Calculations with PBE in VASP provide the work function and density of states near the Fermi level of 10 films with (110) faces, which are given in the table below. The geometries entering these calculations come from an earlier relaxation with LDA.

```
crystal         crystal structure                    film  work function (eV)  DOS within 0.2 eV of the Fermi level (states/eV per atom)
MnFe2Ni(110)               P4/mmm                   3.4 Å               4.535                                                       1.28
NbAlRu2(110)               P4/mmm                   4.3 Å               4.511                                                       0.91
AlRu(110)               CsCl type                  12.5 Å               4.703                                                       0.89
MnCo2Si(110)              Heusler                   7.8 Å               4.790                                                       0.67
Mg3Cu2O5(110)                   –  8 Å, Cu at the surface               5.459                                                       0.48
NbAs2(110)                   C2/m                   9.3 Å               4.863                                                       0.44
Mg3Ni2O5(110)                   –  8 Å, Ni at the surface               5.030                                                       0.37
Ni3Sn2Sb2(110)               C2/m                  11.3 Å               4.324                                                       0.36
Au(110)                       fcc                  17.2 Å               5.049                                                       0.29
LiInO(110)                 P4/mmm                   6.2 Å               3.770                                                       0.18
```

Of the crystals listed, Mg3Cu2O5(110) has the largest work function, 5.459 eV, and LiInO(110) the smallest, 3.770 eV. Sorting the crystals by density of states near the Fermi level gives no recognizable order in the work function.